Calculated gap between filled and empty levels and maximum atomic spin moment for point defects in crystals that contain manganese

The table lists the gap between filled and empty levels and maximum atomic spin moment of 6 point defects in crystals that contain manganese, calculated with TPSS in VASP. Prior to these calculations, the structures were relaxed with PBEsol.

| crystal | crystal structure | defect | gap between filled and empty levels (eV) | max. spin moment of an atom (μB) |
|---|---|---|---|---|
| Sr2MnO4 | I4/mmm | O interstitial, cell of 29 atoms | 0.6 | 2.52 |
| Li2MnF6 | P4_2/mnm | Li vacancy, cell of 35 atoms | 0.0 | 2.59 |
| BaMn2Sb2 | I4/mmm | Sr-doped, cell of 25 atoms | 0.1 | 3.61 |
| Na6MnTe4 | P6_3mc | 12.5% Sb | 0.1 | 4.16 |
| MnS | R-3m | S vacancy, cell of 27 atoms | 0.6 | 4.17 |
| TiMnO3 | R3c | Fe-doped, cell of 40 atoms | 0.5 | 4.18 |

In this table, the gap between filled and empty levels and the maximum atomic spin moment vary largely independently of each other.